Results for crystals of space group P-3m1, formation energy, density of states near the Fermi level and volume per atom

Here are the calculated formation energy, density of states near the Fermi level and volume per atom for 6 crystals of space group P-3m1, obtained with PBEsol in Quantum ESPRESSO 7.5.

```
crystal  formation energy (eV/atom)  DOS within 0.2 eV of the Fermi level (states/eV per atom)  volume per atom (Å³)
Ge2Pb                        0.2188                                                       0.15                 28.53
TaNb2P3                     -0.6320                                                       0.68                 15.78
Zr2TaC3                     -0.8851                                                       0.25                 12.05
HfWC2                       -0.1519                                                       0.42                 11.65
TiNb2N3                     -1.4651                                                       0.43                 10.09
Sc2BN3                      -0.9392                                                       0.01                  9.19
```

On the whole, the volume per atom is larger where the formation energy is higher. Not every pair follows the tendency. HfWC2 has a higher formation energy than TaNb2P3 (-0.1519 eV/atom against -0.6320 eV/atom), yet its volume per atom of 11.65 Å³ is smaller than the 15.78 Å³ of TaNb2P3. The volume per atom is largest for Ge2Pb (28.53 Å³) and smallest for Sc2BN3 (9.19 Å³).